**Crystals that contain zirconium, mean nearest-neighbour distance and formation energy**

The table lists mean nearest-neighbour distance and formation energy for 10 crystals that contain zirconium, calculated with MACE-MPA-0 in MACE.

```
crystal        structure  mean nearest-neighbour distance (Å)  formation energy (eV/atom)
ZrHfTiSiO8          Pmm2                                1.850                     -3.1883
ZrHfInTlO6            Cm                                2.057                     -2.4473
Zr3HfO8             Pmm2                                2.078                     -3.5370
NaLaZr2O6           Amm2                                2.141                     -3.2662
BaSrZrTiO6            Pm                                2.145                     -3.2950
Zr2NbN3             Immm                                2.266                     -1.4867
Zr5CN4              C2/m                                2.295                     -1.6138
ZrZnSeO2          P4/mmm                                2.336                     -1.7488
ZrSO        half-Heusler                                2.501                     -1.8452
Zr3HfSe8              Pm                                2.722                     -1.2566
```

Zr3HfSe8 has the largest mean nearest-neighbour distance in the table (2.722 Å), ZrHfTiSiO8 the smallest (1.850 Å). Crystals with a larger mean nearest-neighbour distance mostly have a higher formation energy as well. BaSrZrTiO6 and ZrHfInTlO6 depart from this. The mean nearest-neighbour distance of BaSrZrTiO6 is larger (2.145 Å against 2.057 Å), but its formation energy is lower (-3.2950 eV/atom against -2.4473 eV/atom). Although ZrHfInTlO6 and Zr3HfO8 are nearly equal in mean nearest-neighbour distance, at 2.057 Å and 2.078 Å, their formation energy differs clearly, at -2.4473 eV/atom and -3.5370 eV/atom.